Calculated density of states near the Fermi level and maximum atomic spin moment for point defects in crystals that contain cobalt

The numbers below are calculated, not measured. They give density of states near the Fermi level and maximum atomic spin moment for 12 point defects in crystals that contain cobalt, from WC runs in GPAW. All crystal structures come from an earlier relaxation with PBEsol.

```
crystal    crystal structure                        defect  DOS within 0.4 eV of the Fermi level (states/eV per atom)  max. spin moment of an atom (μB)
AlFeCo2              Heusler    Ga-doped, cell of 32 atoms                                                        0.5                             2.645
MnCo4Ni3               P-4m2                        25% Fe                                                        1.2                             2.614
CoO                     R-3m  Co vacancy, cell of 27 atoms                                                        0.9                             2.312
Co3Cu3Pt2               P4mm                        25% Ir                                                        0.9                             1.739
Co                       fcc    Re-doped, cell of 27 atoms                                                        1.3                             1.593
Co3NiSi4              P4/mmm                      16.7% Fe                                                        0.6                             0.978
Co2B                  I4/mcm    Cl-doped, cell of 24 atoms                                                        1.1                             0.910
CoCuO4                  Cmmm    Au-doped, cell of 24 atoms                                                        0.7                             0.892
TiAlCoPt                Pmmm                        25% Ni                                                        0.9                             0.652
LiCoAs                P4/nmm                        25% Ga                                                        0.6                             0.329
TiCo2            cubic Laves     V-doped, cell of 24 atoms                                                        1.4                             0.004
Al7Co                  P-6m2    Cu-doped, cell of 32 atoms                                                        0.5                             0.002
```

Ga-doped AlFeCo2 and MnCo4Ni3 with 25% Fe have nearly the same maximum atomic spin moment, 2.645 μB and 2.614 μB. Their densities of states near the Fermi level differ clearly: 0.5 states/eV per atom against 1.2 states/eV per atom. Sorting by maximum atomic spin moment doesn't put the densities of states near the Fermi level in any clear order.